Crystals that contain nickel: degree of spin polarisation near the Fermi level, maximum atomic spin moment and density of states near the Fermi level

Below you'll find degree of spin polarisation near the Fermi level, maximum atomic spin moment and density of states near the Fermi level of 7 crystals that contain nickel, as calculated with RPBE in SIESTA 5.4.2. Structures came from an earlier relaxation with PBE. Unlike the other columns, the mean atomic mass follows from the formula alone.

| crystal | structure | degree of spin polarisation (%) | mean atomic mass (u) | max. spin moment of an atom (μB) | DOS within 0.2 eV of the Fermi level (states/eV per atom) |
|---|---|---|---|---|---|
| FeNiSi2O6 | R-3 | 100.0 | 26.7 | 3.77 | 0.5 |
| FeNi3CuPt3 | P-4m2 | 40.5 | 110.1 | 3.10 | 0.8 |
| NbCo2Ni | Pmm2 | 37.8 | 67.4 | 1.46 | 0.9 |
| Fe2NiPt | P2/m | 62.6 | 91.4 | 2.87 | 0.9 |
| Fe3Co2Ni | Cmmm | 68.9 | 57.3 | 2.83 | 0.9 |
| Fe2CoNi | Pmmm | 69.5 | 57.3 | 2.70 | 1.0 |
| InNi3 | Cu3Au type | 57.8 | 72.7 | 0.26 | 1.0 |

FeNiSi2O6 has the largest maximum atomic spin moment here (3.77 μB), and InNi3 the smallest (0.26 μB). There is a tendency for maximum atomic spin moment and density of states near the Fermi level to move in opposite directions: where the maximum atomic spin moment is larger, the density of states near the Fermi level is usually lower. Fe2CoNi goes against this: its maximum atomic spin moment is larger than that of NbCo2Ni (2.70 μB against 1.46 μB), yet its density of states near the Fermi level is higher, 1.0 states/eV per atom against 0.9 states/eV per atom.